For 9 crystals of space group P3m1, the table gives transverse speed of sound and volume per atom. The values come from SevenNet-l3i5 calculations run in SevenNet.

| crystal | transverse speed of sound (km/s) | volume per atom (Å³) |
|---|---|---|
| MnFeNi | 3.552 | 10.5 |
| HfMoCN | 3.224 | 11.3 |
| VMoC | 3.129 | 11.9 |
| HfMoN | 2.550 | 13.5 |
| Al3AsP2 | 3.684 | 21.6 |
| Ga3AsP2 | 2.855 | 21.7 |
| SrZnAlSi2 | 2.439 | 22.8 |
| Al8As7P | 3.033 | 23.1 |
| In3AsP2 | 2.453 | 27.5 |

Crystals with a larger volume per atom mostly have a lower transverse speed of sound. Al3AsP2 and HfMoCN go against this: Al3AsP2 has the larger volume per atom of the two (21.6 Å³ against 11.3 Å³), yet its transverse speed of sound is higher, 3.684 km/s against 3.224 km/s. Al3AsP2 3.684 km/s, Ga3AsP2 2.855 km/s, In3AsP2 2.453 km/s: one element steps down its group, and the transverse speed of sound goes down with each step.